### Elastic constant C33, elastic constant C13 and minimum optical phonon frequency across crystals that contain cobalt

The table below lists elastic constant C33, elastic constant C13 and minimum optical phonon frequency for 11 crystals that contain cobalt. All values are calculated, using SevenNet-0 in SevenNet 0.13.0.

| crystal | structure | C33 (GPa) | C13 (GPa) | min. optical phonon at Γ (cm⁻¹) |
|---|---|---|---|---|
| Co4SnP | P-6m2 | 320.5 | 120 | -140.2 |
| Co4GePb | P-6m2 | 225.2 | 70 | -99.8 |
| CoRe2B2 | P4/mbm | 276.6 | 249 | 13.2 |
| CoAu5Sn6 | P-3m1 | 103.2 | 67 | 22.1 |
| Fe8CoNi3 | P-3m1 | 478.4 | 164 | 33.5 |
| Ti2TaCo8W | R3m | 315.9 | 164 | 47.9 |
| CoNiPt | P4/nmm | 264.9 | 235 | 54.4 |
| Y2Al8Co | P4/mmm | 132.0 | 59 | 66.5 |
| In2Co3 | P-3m1 | 119.7 | 85 | 85.1 |
| Al3CoNiRh | P3m1 | 251.0 | 121 | 123.9 |
| TaCo2Cu | P4/mmm | 308.3 | 190 | 125.7 |

The minimum optical phonon frequency ranges from -140.2 cm⁻¹ for Co4SnP to 125.7 cm⁻¹ for TaCo2Cu. Sorting by minimum optical phonon frequency doesn't put the elastic constants C33 in any clear order.

If a phonon frequency in the table is negative, read it as imaginary. That tells us the structure is unstable in this form.